**Results for point defects in crystals that contain aluminium: maximum shift of a host atom and density of states near the Fermi level**

The table below lists the maximum shift of a host atom and density of states near the Fermi level of 6 point defects in crystals that contain aluminium, all calculated with r2SCAN in the unnamed plane-wave code.

```
crystal   crystal structure                                        defect  max. shift of a host atom (Å)  DOS within 0.4 eV of the Fermi level (states/eV per atom)
TiAlNi2             Heusler           Al-on-Ni antisite, cell of 32 atoms                           0.08                                                      0.688
AlSi2O6                C222              H interstitial, cell of 37 atoms                           0.36                                                      0.508
La2Al2I            P6_3/mmc           La-on-Al antisite, cell of 30 atoms                           0.47                                                      0.449
Al4CoIr2               R-3m             Al interstitial, cell of 29 atoms                           0.19                                                      0.418
TiAl6Mo                C2/m              N interstitial, cell of 25 atoms                           0.09                                                      0.314
Ca2Al7Cu               P4mm  Ca vacancy (next to 16 Al), cell of 39 atoms                           0.10                                                      0.280
```

The density of states near the Fermi level is highest for the Al-on-Ni antisite in TiAlNi2 (0.688 states/eV per atom) and lowest for the Ca vacancy in Ca2Al7Cu (0.280 states/eV per atom). The density of states near the Fermi level and the maximum shift of a host atom do not appear to be related in any systematic way here.